Below are electron affinity, minimum direct gap, surface energy and mean nearest-neighbour distance of 13 films with (100) faces that contain oxygen. None of the values is measured. They were computed in Quantum ESPRESSO with PBEsol.

| crystal | crystal structure | film | electron affinity (eV) | minimum direct gap (eV) | surface energy (J/m²) | mean nearest-neighbour distance (Å) |
|---|---|---|---|---|---|---|
| TiSiO4(100) | Pmn2_1 | 4.2 Å | 6.04 | 0.600 | 2.058 | 1.71 |
| HfSnO4(100) | Cmmm | 6.8 Å | 5.93 | 1.825 | 0.897 | 2.00 |
| Al3Cu2AgO6(100) | C2/m | 12.9 Å | 5.09 | 0.520 | 2.807 | 1.84 |
| NaSbO3(100) | Pnma | 5.5 Å | 4.78 | 1.258 | 1.013 | 2.01 |
| TiO2(100) | P4_2/mnm | 4.6 Å | 4.68 | 3.340 | 0.781 | 1.81 |
| MgZnCdO3(100) | Imm2 | 8.3 Å | 4.53 | 1.001 | 1.069 | 1.97 |
| HfNbO4(100) | P-42_1m | 9.6 Å | 3.99 | 0.452 | 0.996 | 1.95 |
| ZrTiO4(100) | C2/m | 6.1 Å | 3.98 | 3.697 | 0.520 | 1.89 |
| LiGaO2(100) | Pna2_1 | 10.8 Å | 3.75 | 1.998 | 1.369 | 1.83 |
| SiO2(100) | Pna2_1 | 5.1 Å | 2.75 | 5.652 | 0.704 | 1.62 |
| BaCO3(100) | C2/m | 6.7 Å | 1.48 | 3.921 | 0.341 | 1.55 |
| YOF(100) | P4/nmm | 5.7 Å | 1.30 | 3.899 | 1.176 | 2.23 |
| Ba2CaB2O6(100) | C2/m | 8.4 Å | 1.13 | 3.081 | 0.848 | 1.70 |

The surface energy and the minimum direct gap tend to move in opposite directions. Crystals with a higher surface energy mostly have a smaller minimum direct gap. The trend fails for LiGaO2(100) and HfNbO4(100). By surface energy, LiGaO2(100) is ahead: 1.369 J/m² against 0.996 J/m². By minimum direct gap, the result is larger for LiGaO2(100): 1.998 eV against 0.452 eV. The highest surface energy belongs to Al3Cu2AgO6(100), at 2.807 J/m². The lowest belongs to BaCO3(100), at 0.341 J/m².